The table lists transverse speed of sound, elastic constant C11, shear modulus and elastic constant C44 for 9 crystals of four elements. All values were calculated with PET-OMat-S in UPET 0.3.1.

```
crystal	structure	transverse speed of sound (km/s)	C11 (GPa)	shear modulus (GPa)	C44 (GPa)
Al3Ga2InSb6	P3m1	2.3	77	24.6	21.0
InCuAuSb	P3m1	1.5	100	22.3	32.2
Al3In2Sb4P	R3m	2.3	79	22.9	20.7
Al4SbAs2P	P-42m	3.2	97	36.5	47.4
ZrHfAl2Fe2	P-62m	2.4	189	43.8	84.3
Ti2MoCN2	I4mm	4.7	489	144.2	110.7
Cd5TeSe2S2	I-4m2	1.8	72	15.8	21.9
GaInSbP	R3m	2.4	96	29.2	24.9
Mg4CdSe3S2	I-4m2	2.3	76	16.8	23.9
```

At 144.2 GPa, the shear modulus of Ti2MoCN2 is the highest in the table. The lowest is that of Cd5TeSe2S2, at 15.8 GPa. A tendency is seen: as the shear modulus rises, the transverse speed of sound mostly rises with it. Against this trend, the transverse speed of sound of InCuAuSb (1.5 km/s) is lower than that of Cd5TeSe2S2 (1.8 km/s), even though the shear modulus of InCuAuSb (22.3 GPa) is higher than that of Cd5TeSe2S2 (15.8 GPa).